### Ionisation energy and mean nearest-neighbour distance of films with (100) faces

For 6 films with (100) faces I give here the ionisation energy and mean nearest-neighbour distance. The values come from my own calculations with PBE, run in VASP.

<table>
<tr><th>crystal</th><th>crystal structure</th><th>film</th><th>ionisation energy (eV)</th><th>mean nearest-neighbour distance (Å)</th></tr>
<tr><td>Cs2SnCl6(100)</td><td>Fm-3m</td><td>11.4 Å</td><td>7.13</td><td>2.74</td></tr>
<tr><td>In5AsP4(100)</td><td>I-4m2</td><td>8.5 Å</td><td>5.12</td><td>2.57</td></tr>
<tr><td>GaIn4As5(100)</td><td>Imm2</td><td>8.6 Å</td><td>4.91</td><td>2.59</td></tr>
<tr><td>Ga5Sb4As(100)</td><td>Imm2</td><td>6.5 Å</td><td>4.67</td><td>2.61</td></tr>
<tr><td>Mg5CdO6(100)</td><td>C2/m</td><td>13.9 Å</td><td>4.42</td><td>2.09</td></tr>
<tr><td>YAlGaN3(100)</td><td>P2_1</td><td>5.1 Å</td><td>3.48</td><td>1.91</td></tr>
</table>

The ionisation energy ranges from 3.48 eV for YAlGaN3(100) to 7.13 eV for Cs2SnCl6(100). I see a general tendency for the mean nearest-neighbour distance to be larger in crystals whose ionisation energy is higher. The tendency does not hold for In5AsP4(100) and Ga5Sb4As(100): with 5.12 eV the ionisation energy of In5AsP4(100) is higher than the 4.67 eV of Ga5Sb4As(100), while the mean nearest-neighbour distance of In5AsP4(100), 2.57 Å, is smaller than that of Ga5Sb4As(100), 2.61 Å.